### Crystals that contain nitrogen: formation energy and maximum zone-centre phonon frequency without LO shift

The numbers below are calculated, not measured: formation energy and maximum zone-centre phonon frequency without LO shift for 16 crystals that contain nitrogen, obtained with PBEsol in VASP 6.6.1.

```
crystal     structure  formation energy (eV/atom)  max. phonon at Γ, no LO shift (cm⁻¹)
In3BN4           R-3m                       0.557                                   662
InBAsN            R3m                      -0.129                                   945
AlGa2AsN4       P-42m                      -0.324                                   636
MoN          P6_3/mmc                      -0.632                                   614
ZrSi3Ge2N8         C2                      -0.804                                   939
YScIn2N4         P2/m                      -0.895                                   591
SiBPN4             R3                      -0.958                                  1366
ScAlGa2N4       P-4m2                      -1.059                                   744
AlNO4          P3_221                      -1.117                                  1047
YAlN2             R3m                      -1.276                                   706
Y2Al3N5        I4/mmm                      -1.327                                   854
Sc4AlInN6        C2/m                      -1.523                                   639
Ti3CN2           Cmmm                      -1.638                                   650
CaZrN2           R-3m                      -1.694                                   603
Sc4AlN5        I4/mmm                      -1.879                                   747
LuZrN2           R-3m                      -1.994                                   565
```

The maximum zone-centre phonon frequency without LO shift ranges from 565 cm⁻¹ for LuZrN2 up to 1366 cm⁻¹ for SiBPN4. For these crystals, knowing the formation energy doesn't tell you much about the maximum zone-centre phonon frequency without LO shift.